Density and Young's modulus of crystals of three elements

Listed here are 11 crystals of three elements with their density and Young's modulus, as calculated with PET-OMat-S+D3(BJ) in UPET.

| crystal | structure | density (g/cm³) | Young's modulus (GPa) |
|---|---|---|---|
| Be2IBr3 | Cm | 3.74 | 14.57 |
| ZrHfS4 | C2/m | 5.08 | 69.13 |
| GeSeS | P1 | 4.14 | 39.69 |
| Sc7InN8 | P2/m | 4.93 | 350.96 |
| In8Se5S3 | Pm | 5.17 | 37.81 |
| In2SeS | P3m1 | 5.11 | 39.99 |
| CrAsO4 | Cmcm | 4.61 | 161.01 |
| W2TeSe3 | P2_1/m | 9.51 | 82.01 |
| ZrSn4S10 | P-3m1 | 4.37 | 60.15 |
| Al4As3P | R3m | 3.41 | 104.17 |
| WMo2Se6 | Cm | 7.92 | 87.13 |

Of the crystals listed, W2TeSe3 has the highest density, 9.51 g/cm³, and Al4As3P the lowest, 3.41 g/cm³. I find no clear connection between density and Young's modulus among these crystals. Among the crystals that contain selenium, 5 in all, the density averages 6.37 g/cm³. The remaining crystals average 4.36 g/cm³.